**Density and volume per atom of crystals of two elements**

The table lists the density and volume per atom of 9 crystals of two elements, calculated with CHGNet 0.3.0 in the chgnet package.

<table>
<tr><th>crystal</th><th>structure</th><th>density (g/cm³)</th><th>volume per atom (Å³)</th></tr>
<tr><td>NaCl</td><td>rock salt</td><td>2.1</td><td>23.10</td></tr>
<tr><td>Al2Se3</td><td>Cc</td><td>3.8</td><td>25.61</td></tr>
<tr><td>Ba4Bi3</td><td>I-43d</td><td>6.2</td><td>45.11</td></tr>
<tr><td>FeSe</td><td>NiAs type</td><td>7.0</td><td>15.99</td></tr>
<tr><td>Ni2Ge</td><td>Pnma</td><td>8.8</td><td>11.92</td></tr>
<tr><td>Cu3Ru2</td><td>R-3m</td><td>10.1</td><td>12.97</td></tr>
<tr><td>CoPd</td><td>R-3m</td><td>10.2</td><td>13.47</td></tr>
<tr><td>HfO2</td><td>P4_2/nmc</td><td>10.3</td><td>11.34</td></tr>
<tr><td>HfC</td><td>P6_3/mmc</td><td>10.7</td><td>14.73</td></tr>
</table>

Ba4Bi3 had the largest volume per atom in the table (45.11 Å³), and HfO2 had the smallest volume per atom (11.34 Å³). A larger volume per atom generally went together with a lower density.

HfC was an exception when compared with Ni2Ge. Its volume per atom was larger, 14.73 Å³ against 11.92 Å³, and yet its density was higher, 10.7 g/cm³ against 8.8 g/cm³. For HfC the volume per atom was larger than for Ni2Ge, but the atoms were heavier on average (95.25 u against 63.34 u), and this made HfC the denser one.